Calculated ionisation energy, electron affinity and band gap of films with (010) faces

For 8 films with (010) faces, ionisation energy, electron affinity and band gap were calculated with LDA using SIESTA. The results are given below. Structures used here come from an earlier relaxation with r2SCAN.

\begin{tabular}{lrrrrr}
\hline
crystal & crystal structure & film & ionisation energy (eV) & electron affinity (eV) & band gap (eV) \\
\hline
Cd2Pb3Se5(010) & C2/m & 6.0 Å & 4.963 & 3.8 & 1.1 \\
ZnCdO2(010) & Cm & 5.1 Å & 6.069 & 5.0 & 1.1 \\
CaCd2C3N6(010) & C2/m & 10.7 Å & 5.648 & 3.1 & 2.6 \\
ZnCdSeS(010) & Pmc2\_1 & 21.1 Å & 5.872 & 4.6 & 1.2 \\
Cd5HgS6(010) & Cm & 6.3 Å & 5.838 & 4.2 & 1.6 \\
Mg2TaN3(010) & C2/m & 9.2 Å & 4.649 & 4.1 & 0.6 \\
Mg2Zn2CdTe5(010) & Imm2 & 4.4 Å & 5.777 & 3.5 & 2.3 \\
Si5Sn(010) & Imm2 & 5.9 Å, H-capped & 4.421 & 3.3 & 1.1 \\
\hline
\end{tabular}

Ionisation energy and electron affinity tend to move together here. Crystals with a higher ionisation energy mostly show a larger electron affinity. Compared with Mg2TaN3(010), CaCd2C3N6(010) has a higher ionisation energy (5.648 eV against 4.649 eV) but a smaller electron affinity (3.1 eV against 4.1 eV), contrary to the tendency. The electron affinity ranges from 3.1 eV for CaCd2C3N6(010) to 5.0 eV for ZnCdO2(010).